## Lattice parameter a and density of states near the Fermi level in a set of crystals of space group P6_3/mmc

All of the numbers in the following table come from calculations with AM05, run in Quantum ESPRESSO. They give the lattice parameter a and density of states near the Fermi level of 9 crystals of space group P6_3/mmc.

| crystal | a (Å) | DOS within 0.2 eV of the Fermi level (states/eV per atom) |
|---|---|---|
| Zr2RuB | 3.26 | 0.850 |
| Zr2RuSi | 3.31 | 0.748 |
| Zr2RuC | 3.21 | 0.673 |
| Zr2RuN | 3.17 | 0.408 |
| MoN | 2.83 | 0.371 |
| WN | 2.83 | 0.306 |
| Au | 2.86 | 0.289 |
| TaN | 2.90 | 0.216 |
| TiC | 3.58 | 0.133 |

If we separate the crystals that contain nitrogen from the others, we find a mean lattice parameter a of 2.93 Å for these 4 and 3.24 Å for the remaining ones. Knowing the density of states near the Fermi level of a crystal in this table does not tell us much about its lattice parameter a, since the two show no clear relation here.